Table of lattice parameter a and minimum direct gap for crystals of space group Fm-3m that contain oxygen

The data set covers 8 crystals of space group Fm-3m that contain oxygen. For each of them the lattice parameter a and minimum direct gap were calculated in VASP 6.6.1 with BEEF-vdW, and the results are listed in the table.

| crystal | a (Å) | minimum direct gap (eV) |
|---|---|---|
| Mg2NbAlO6 | 7.63 | 1.674 |
| Ca2NbAlO6 | 7.75 | 3.040 |
| Sr2NbAlO6 | 7.87 | 3.030 |
| NbAlPb2O6 | 7.93 | 2.886 |
| K2TaNbO6 | 8.08 | 1.826 |
| Ca2ScTaO6 | 8.10 | 3.236 |
| ScTaSn2O6 | 8.19 | 2.029 |
| ScTaPb2O6 | 8.22 | 2.694 |

Of all entries, Ca2ScTaO6 has the largest minimum direct gap, at 3.236 eV, while Mg2NbAlO6 has the smallest minimum direct gap, at 1.674 eV. No clear trend connects the minimum direct gap with the lattice parameter a here. The minimum direct gap follows no single direction through the series Mg2NbAlO6 1.674 eV, Ca2NbAlO6 3.040 eV, Sr2NbAlO6 3.030 eV, in which only one element changes, going down its group.